Each row of the table is one of 7 films that contain sulfur, and the columns give the ionisation energy, minimum direct gap and electron affinity. These values were obtained by calculation with PBEsol in Quantum ESPRESSO. The structures used here were relaxed beforehand with PBE, another method.

```
crystal          crystal structure                   film  ionisation energy (eV)  minimum direct gap (eV)  electron affinity (eV)
Mg5Se2S3(11-20)                R3m                  8.2 Å                    6.32                     2.95                     3.4
CdHgS2(11-20)                  R3m                  6.3 Å                    5.78                     1.21                     4.6
Li2S(111)             antifluorite                 13.2 Å                    4.67                     3.58                     1.2
TiS2(001)                    Fd-3m                  9.8 Å                    5.96                     0.15                     5.8
Sr2SO(11-20)                  R-3m                  4.0 Å                    4.31                     2.40                     1.9
In2CS(11-20)                   R3m                  7.7 Å                    4.98                     0.64                     4.4
Si3S2O4(100)                     –  8 Å, S at the surface                    6.63                     4.62                     2.2
```

In this table, electron affinity and minimum direct gap tend to pull against each other, with a larger electron affinity in most cases pairing with a smaller minimum direct gap. Not every pair follows this rule. Mg5Se2S3(11-20) has a larger electron affinity than Sr2SO(11-20) (3.4 eV against 1.9 eV), yet its minimum direct gap is larger: 2.95 eV against 2.40 eV.